### Table of volume per atom and density for crystals of space group R-3m

The values below are calculated, not measured. They give the volume per atom and density of 18 crystals of space group R-3m, from PET-MAD-S 1.6 runs in UPET.

```
crystal    volume per atom (Å³)  density (g/cm³)
Ca2P                       34.8              1.8
Pb4Te3Se                   33.7              7.9
Na3CuI4                    30.1              4.4
TlBiS2                     27.4              7.2
HgPb3S4                    25.3              7.8
NaInSe2                    24.0              5.1
CdPbS2                     23.3              6.8
AgAsSe2                    21.5              6.6
NbInS4                     20.4              4.6
K2CdSe2O6                  16.1              4.2
CaPtO2                     15.3              7.2
Li3Ga2                     15.0              3.5
CuAuO2                     14.2              8.5
BaGeF6                     13.8              4.9
Mo2N                       11.9              9.6
V2N                        10.3              6.2
MgO                         9.4              3.6
GaAl3N4                     8.5              5.0
```

Knowing the density of a crystal here does not tell us much about its volume per atom. To get the density, divide the mean atomic mass by the volume per atom. If the mass is in u and the volume in Å³, the factor 1.6605 converts the result to g/cm³. NaInSe2 and GaAl3N4 are close in density, with 5.1 g/cm³ and 5.0 g/cm³. In volume per atom they are far apart, at 24.0 Å³ and 8.5 Å³.